Substitution energy, distance to the site's neighbours and change in volume per atom of point defects in crystals that contain palladium: calculated values

For 11 point defects in crystals that contain palladium, the substitution energy, distance to the site's neighbours and change in volume per atom were computed with PBE in GPAW 26.7.0, and the results appear in the table.

```
crystal     crystal structure                                                               defect  substitution energy (eV)  mean distance to neighbours (Å)  change in volume (%)
PdBi                NiAs type                                           Pb-doped, cell of 32 atoms                      0.13                           2.8863                −0.138
BePdF6                    R-3                                           Cu-doped, cell of 32 atoms                      1.19                           1.9678                −0.091
Cu3Pd              Cu3Au type                                           Zn-doped, cell of 32 atoms                     −0.02                           2.6162                −0.408
LiGa2Pd               Heusler                                           Pb-doped, cell of 32 atoms                      1.06                           2.8196                 3.034
ZnAl4Pd                  I222  Ga-doped, −1.2% biaxial strain in the (100) plane, cell of 24 atoms                      0.19                           2.6650                 0.265
PdSe2                    Pa-3                                           As-doped, cell of 24 atoms                     −0.28                           2.5390                −0.543
HfPdSi                   Pnma                                           Sb-doped, cell of 24 atoms                      1.24                           2.7980                 2.665
Pd2Te2SeS                  Pm                                            I-doped, cell of 24 atoms                      0.50                           2.7952                 3.435
LiPd2Sn               Heusler                                           Pt-doped, cell of 32 atoms                      0.03                           2.7443                 0.019
BaNaPdH3             P6_3/mmc                                           Sr-doped, cell of 36 atoms                      0.00                           2.5791                 1.812
Li4Ga2PdPt                R3m                                           Si-doped, cell of 32 atoms                     −0.11                           2.5569                −1.043
```

Broadly, the crystals with the larger changes in volume per atom were also those with the higher substitution energies. One exception was Sr-doped BaNaPdH3 compared with Cu-doped BePdF6. Its change in volume per atom was larger, at 1.812 % versus −0.091 %, but its substitution energy, at 0.00 eV, was lower than the 1.19 eV of Cu-doped BePdF6. Among these crystals, Sb-doped HfPdSi had the highest substitution energy, at 1.24 eV, and As-doped PdSe2 the lowest, at −0.28 eV. The defects were neutral, and their energies referred to atoms exchanged with the pure elements.